**Calculated volume per atom and band gap of crystals of space group R-3m that contain selenium**

Calculated volume per atom and band gap are given below for 11 crystals of space group R-3m that contain selenium. All values were obtained with PBE using GPAW.

\begin{tabular}{lrr}
\hline
crystal & volume per atom (Å³) & band gap (eV) \\
\hline
CrCuSe2 & 17.86 & 0.00 \\
CoPdSe2 & 18.67 & 0.00 \\
CrAgSe2 & 20.09 & 0.00 \\
NaCrSe2 & 21.05 & 0.79 \\
Cd2SeS & 22.05 & 0.00 \\
Ge2TeSe & 24.71 & 0.28 \\
AgBiSe2 & 25.21 & 0.16 \\
Na4BiSb3Se8 & 26.57 & 0.95 \\
Hg2TeSe & 26.68 & 0.00 \\
Na4Bi3SbSe8 & 27.17 & 1.11 \\
CsPt2Se3 & 29.96 & 1.03 \\
\hline
\end{tabular}

Among the 3 crystals that contain sodium, the band gap averages 0.95 eV. Among the remaining crystals it averages 0.18 eV. The volume per atom and the band gap tend to go up and down together across the table. NaCrSe2 and Hg2TeSe run against this trend. The band gap of NaCrSe2 is larger (0.79 eV versus 0.00 eV), while its volume per atom is smaller (21.05 Å³ versus 26.68 Å³).